The calculations used PW91 as implemented in SIESTA. They were carried out for 7 crystals that contain nickel. The table gives the resulting densities of states near the Fermi level. The geometries come from a prior relaxation with LDA. The mean atomic mass is not a result of the calculations. It follows from the formula.

```
crystal            mean atomic mass (u)  DOS within 0.2 eV of the Fermi level (states/eV per atom)
Li2FeNiO4 (I-4m2)                    24                                                      0.561
Zr2Ni2SiGe3 (Pm)                     68                                                      0.309
Ni3PdSiGe3 (Pm)                      66                                                      0.308
NiCu4 (C2/m)                         63                                                      0.432
Fe2Ni (CdI2 type)                    57                                                      1.178
FeCoNi (Imm2)                        58                                                      1.044
Co2NiGe2 (P3m1)                      64                                                      0.833
```

Crystals with a higher mean atomic mass mostly have a lower density of states near the Fermi level. FeCoNi and Li2FeNiO4 go against this tendency. FeCoNi has the higher mean atomic mass, 58 u against 24 u. Yet its density of states near the Fermi level is higher, 1.044 states/eV per atom against 0.561 states/eV per atom. Fe2Ni has the highest density of states near the Fermi level of the table, 1.178 states/eV per atom. Ni3PdSiGe3 has the lowest, 0.308 states/eV per atom. The 3 crystals that contain iron have a mean density of states near the Fermi level of 0.928 states/eV per atom. The others have a mean of 0.470 states/eV per atom.